Calculated phonon-limited resistivity at 300 K, electron mean free path at 300 K and formation energy of crystals of space group R-3m

The following table holds calculated values of the phonon-limited resistivity at 300 K, electron mean free path at 300 K and formation energy for 9 crystals of space group R-3m. The calculations were done with r2SCAN in the unnamed code. The mean atomic mass is listed for reference. It follows from the formula and is not a result of the calculations.

<table>
<tr><th>crystal</th><th>resistivity from phonons at 300 K (μΩ cm)</th><th>mean atomic mass (u)</th><th>electron mean free path at 300 K (nm)</th><th>formation energy (eV/atom)</th></tr>
<tr><td>CuAgSn</td><td>10.4</td><td>96.71</td><td>13.09</td><td>0.11</td></tr>
<tr><td>Au5Pt3</td><td>4.7</td><td>196.26</td><td>23.29</td><td>0.03</td></tr>
<tr><td>Ag5Pt3</td><td>5.5</td><td>140.57</td><td>22.56</td><td>−0.05</td></tr>
<tr><td>Ti3Mo2</td><td>55.7</td><td>67.10</td><td>2.01</td><td>−0.11</td></tr>
<tr><td>AlCu</td><td>5.5</td><td>45.26</td><td>15.88</td><td>−0.12</td></tr>
<tr><td>Cu5Pt3</td><td>8.0</td><td>112.87</td><td>14.67</td><td>−0.15</td></tr>
<tr><td>HfNiSi4</td><td>33.6</td><td>58.25</td><td>6.92</td><td>−0.35</td></tr>
<tr><td>ZrNiSi4</td><td>26.4</td><td>43.71</td><td>10.44</td><td>−0.41</td></tr>
<tr><td>Hf2Al3Ni</td><td>27.9</td><td>82.77</td><td>5.40</td><td>−0.58</td></tr>
</table>

Of all crystals listed, Au5Pt3 has the longest electron mean free path at 300 K, at 23.29 nm, and Ti3Mo2 the shortest, at 2.01 nm. A tendency can be seen for the electron mean free path at 300 K to be shorter where the phonon-limited resistivity at 300 K is higher.

An exception is seen with HfNiSi4 and Hf2Al3Ni: HfNiSi4 has the higher phonon-limited resistivity at 300 K (33.6 μΩ cm against 27.9 μΩ cm), yet its electron mean free path at 300 K (6.92 nm) is longer than that of Hf2Al3Ni (5.40 nm). When one element is exchanged for heavier members of the same group, as in Cu5Pt3 14.67 nm, Ag5Pt3 22.56 nm, Au5Pt3 23.29 nm, the electron mean free path at 300 K rises at each step.